Computed values for crystals that contain antimony: maximum zone-centre phonon frequency without LO shift and shear modulus

The maximum zone-centre phonon frequency without LO shift and shear modulus of 20 crystals that contain antimony are shown below. They were computed with UPET 0.3.1 at the PET-OMAD-S level.

| crystal | max. phonon at Γ, no LO shift (cm⁻¹) | shear modulus (GPa) |
|---|---|---|
| KSnSb (P6_3mc) | 169 | 12.64 |
| AuSb4 (C2/c) | 141 | 14.53 |
| InSbS2 (R-3m) | 223 | 17.27 |
| Sn5Sb (Cm) | 131 | 18.71 |
| In4SbAs3 (P3m1) | 210 | 21.70 |
| In3SbAs2 (Cm) | 214 | 22.73 |
| Ga3In3Sb5As (Cm) | 231 | 22.74 |
| Al2In3Sb3P2 (Imm2) | 362 | 22.77 |
| Y2GaSn2Sb (Amm2) | 186 | 23.54 |
| Al2InSb2As (P3m1) | 321 | 25.13 |
| BeSnSb2 (I-42d) | 489 | 25.56 |
| GaIn3SbN3 (Pm) | 613 | 27.31 |
| Al3GaSb2As2 (Fmm2) | 341 | 32.32 |
| Al3SbAs2 (P3m1) | 354 | 32.62 |
| Al5Ga2Sb2As5 (R3m) | 366 | 32.77 |
| Al3SbAs2 (Cm) | 360 | 33.00 |
| Al3In2Sb2N3 (Cm) | 672 | 34.14 |
| Ga5SbAs4 (I-4m2) | 260 | 35.29 |
| Hf3Sb2S3 (P-62m) | 381 | 43.29 |
| Sc6CdB2Sb (P4/mmm) | 505 | 55.63 |

The shear modulus and the maximum zone-centre phonon frequency without LO shift tend to rise together. A higher shear modulus usually goes with a higher maximum zone-centre phonon frequency without LO shift. The tendency does not hold for Ga5SbAs4 and BeSnSb2. The shear modulus of Ga5SbAs4 is higher: 35.29 GPa against 25.56 GPa. But its maximum zone-centre phonon frequency without LO shift is lower: 260 cm⁻¹ against 489 cm⁻¹. Of the crystals in the table, Al3In2Sb2N3 has the highest maximum zone-centre phonon frequency without LO shift, at 672 cm⁻¹. Sn5Sb has the lowest, at 131 cm⁻¹.